**Computed band gap and electron affinity for sheets that contain selenium**

The table lists band gap and electron affinity for 10 sheets that contain selenium. We compute all values with r2SCAN+D4 in VASP. Before these calculations, another method, PBE+D3(BJ), relaxes the crystal structures.

```json
[
  {"crystal": "InBiTeSe2", "form": "single layer", "band gap (eV)": 0.7, "electron affinity (eV)": 4.8},
  {"crystal": "Bi2Se3", "form": "2 layers", "band gap (eV)": 0.8, "electron affinity (eV)": 5.0},
  {"crystal": "As2Se3", "form": "2 layers", "band gap (eV)": 0.9, "electron affinity (eV)": 4.4},
  {"crystal": "Bi2TeSe2", "form": "3 layers", "band gap (eV)": 0.9, "electron affinity (eV)": 4.7},
  {"crystal": "Bi2Sb4Te6Se3", "form": "single layer", "band gap (eV)": 1.0, "electron affinity (eV)": 4.2},
  {"crystal": "MgIn2Se4", "form": "2 layers", "band gap (eV)": 1.0, "electron affinity (eV)": 4.6},
  {"crystal": "In3TeSeS", "form": "2 layers", "band gap (eV)": 1.4, "electron affinity (eV)": 4.3},
  {"crystal": "GaSe", "form": "3 layers", "band gap (eV)": 1.7, "electron affinity (eV)": 3.8},
  {"crystal": "Ga2SeS", "form": "4 layers", "band gap (eV)": 1.8, "electron affinity (eV)": 3.8},
  {"crystal": "Al2SeS", "form": "turned 180°, Se over S", "band gap (eV)": 2.1, "electron affinity (eV)": 4.0}
]
```

We see a general tendency for a larger band gap to go with a smaller electron affinity. Compare Al2SeS with GaSe: the band gap of Al2SeS is larger (2.1 eV against 1.7 eV), and still its electron affinity is larger, at 4.0 eV against 3.8 eV.

For the band gap, Al2SeS leads the table with 2.1 eV, and InBiTeSe2 comes last with 0.7 eV. We split the table: 3 crystals contain sulfur and average 1.8 eV for the band gap, the remaining ones 1.0 eV.